**Crystals of space group P3m1 that contain carbon: formation energy and lattice parameter a**

Below are 12 crystals of space group P3m1 that contain carbon with their formation energy and lattice parameter a. The values come from calculations with rVV10, run in the unnamed plane-wave code. The column for mean atomic mass follows directly from each formula.

```
crystal     formation energy (eV/atom)  a (Å)  mean atomic mass (u)
GePb4C3                           1.23   3.93                   117
TaSiSnC                           0.58   3.17                    85
GeSn6C5                           0.76   3.69                    70
SnC                               1.19   3.19                    65
Mo3GeSnC3                         0.35   3.50                    64
NbSiSnC                           0.54   3.19                    63
HfSi2C3                           0.45   2.94                    45
ZrSi3Ge2C2                        0.16   3.25                    43
Si3GeSnC3                         0.01   3.11                    39
ZrSi2C3                           0.44   2.94                    31
Si5GeC4                          -0.01   3.08                    26
TiSi2C3                           0.37   2.88                    23
```

The lattice parameter a ranges from 2.88 Å for TiSi2C3 to 3.93 Å for GePb4C3. The mean atomic mass and the lattice parameter a tend to rise together. A higher mean atomic mass mostly goes with a larger lattice parameter a. One exception is TaSiSnC. It has a higher mean atomic mass than Mo3GeSnC3 (85 u against 64 u), but a smaller lattice parameter a (3.17 Å against 3.50 Å). The mean lattice parameter a is 3.07 Å for the crystals that contain silicon. There are 8 of them. The mean for all other crystals is 3.58 Å.